**Density and maximum zone-centre phonon frequency without LO shift, computed for crystals of three elements**

For 19 crystals of three elements, this entry gives density and maximum zone-centre phonon frequency without LO shift as obtained from SevenNet-l3i5 calculations in SevenNet.

| crystal | density (g/cm³) | max. phonon at Γ, no LO shift (cm⁻¹) |
|---|---|---|
| CdHg4Te5 (I-4m2) | 7.0 | 134 |
| KCuAs (P6_3/mmc) | 3.9 | 194 |
| Cu6AuSn (P4/mmm) | 10.4 | 208 |
| NiCu4Ag (Pm) | 9.1 | 253 |
| CoCu2Pt (R3m) | 12.4 | 289 |
| SrHfCu10 (P6/mmm) | 8.4 | 298 |
| Co4NiRu3 (Amm2) | 10.4 | 304 |
| Sc6In2O (Fm-3m) | 4.7 | 330 |
| VSiGe (Fdd2) | 6.1 | 400 |
| GdNbS4 (C2/c) | 4.7 | 410 |
| HfWN2 (P-3m1) | 14.4 | 478 |
| TaMoC2 (P-3m1) | 11.0 | 547 |
| Ti2CrN3 (Immm) | 5.6 | 553 |
| Sc6AsN5 (P31m) | 3.6 | 562 |
| Sc3TiO6 (P-62m) | 3.2 | 600 |
| AlIn5N6 (Cm) | 6.3 | 605 |
| Zr3Hf2O10 (R-3m) | 7.8 | 608 |
| Zn6WO8 (Fm-3m) | 7.0 | 614 |
| GdGaO3 (R3c) | 7.7 | 644 |

In this set, the maximum zone-centre phonon frequency without LO shift does not follow the density in any recognizable way. In this set the density is highest for HfWN2 (14.4 g/cm³) and lowest for Sc3TiO6 (3.2 g/cm³). The 3 crystals that contain scandium have a mean density of 3.8 g/cm³. The others average 8.3 g/cm³.